The table below collects the elastic constant C44 and minimum direct gap of 7 crystals of space group R3m, all of which were calculated with rev-vdW-DF2 in Quantum ESPRESSO.

| crystal | C44 (GPa) | minimum direct gap (eV) |
|---|---|---|
| Ga2TeSe | 8.65 | 0.3 |
| Al2TeSe | 7.91 | 1.2 |
| WSe2 | 14.93 | 1.6 |
| BP | 6.79 | 0.9 |
| BN | 6.15 | 4.7 |
| WTe2 | 16.97 | 1.1 |
| WS2 | 16.89 | 1.9 |

No clear relation between the minimum direct gap and the elastic constant C44 emerges from these results.